## Sheets that contain oxygen: calculated layer spacing, mean nearest-neighbour distance and energy above the bulk

For 9 sheets that contain oxygen, the table gives the layer spacing, mean nearest-neighbour distance and energy above the bulk as we calculate them with PET-OMat-S+D3(BJ), using UPET 0.3.1.

```
crystal        form  layer spacing (Å)  mean nearest-neighbour distance (Å)  energy above the bulk (J/m²)
MgSn2O3    2 layers               4.62                               2.0639                          0.38
AlOF       3 layers               5.84                               1.8535                          0.38
MgMn2O8    2 layers               6.01                               1.6430                          0.21
HfW2O8     3 layers               6.21                               1.8245                          0.42
Tl2O       4 layers               6.35                               2.5538                          0.40
TaVO5      2 layers               6.95                               1.8054                          0.48
Nb2O5      2 layers               7.05                               1.8640                          0.54
Ta2Mo2O11  2 layers               8.47                               1.8099                          0.43
LaBiS2O    2 layers              13.86                               2.5149                          0.65
```

The layer spacing is largest for LaBiS2O, at 13.86 Å, and smallest for MgSn2O3, at 4.62 Å. Sorting the rows by layer spacing shows that the energy above the bulk mostly grows along with it, so a larger layer spacing tends to mean a higher energy above the bulk. MgMn2O8 and MgSn2O3 go against this tendency: MgMn2O8 has the larger layer spacing (6.01 Å against 4.62 Å), yet its energy above the bulk is lower, 0.21 J/m² against 0.38 J/m².